# Point defects in crystals that contain fluorine, calculated change in volume per atom, distance to the site's neighbours and maximum gap near the Fermi level

I calculated the change in volume per atom, distance to the site's neighbours and maximum gap near the Fermi level for 12 point defects in crystals that contain fluorine with r2SCAN, using the unnamed code, and list the results below.

```
crystal    crystal structure                      defect  change in volume (%)  mean distance to neighbours (Å)  max. gap near the Fermi level (eV)
KHF2                  I4/mcm   S-doped, cell of 32 atoms                   5.9                             1.59                                3.88
Ag3SO4F                P-43m  Cd-doped, cell of 36 atoms                   0.8                             2.32                                1.02
GaInF6                   R-3  Si-doped, cell of 32 atoms                  -1.0                             1.71                                5.14
MgRhF6                   R-3  Sb-doped, cell of 32 atoms                   1.1                             1.89                                2.08
Ca3PbF8               P4/mmm  Au-doped, cell of 48 atoms                  -1.4                             2.42                                3.87
MnF2                P4_2/mnm  Fe-doped, cell of 24 atoms                  -1.0                             2.08                                1.33
KMgF3       cubic perovskite  Zn-doped, cell of 40 atoms                   0.6                             2.02                                7.36
CaF2                fluorite                    7.69% Nb                  -0.7                             2.32                                6.28
SrCa2F6               I4/mmm                      25% In                   1.8                             2.43                                3.96
MgInAg2F7               Imma  Al-doped, cell of 44 atoms                  -2.8                             1.82                                1.87
NaLi4F5               I4/mmm  Zn-doped, cell of 50 atoms                   4.0                             2.26                                5.55
K2MgZnF6               Fm-3m                      25% Tl                   6.3                             2.28                                3.46
```

I find the largest value of distance to the site's neighbours for SrCa2F6 with 25% In, 2.43 Å, and the smallest for S-doped KHF2, 1.59 Å. The change in volume per atom and the distance to the site's neighbours do not follow each other in any clear way here. The 3 crystals that contain calcium have a mean distance to the site's neighbours of 2.39 Å, against 2.00 Å for the others.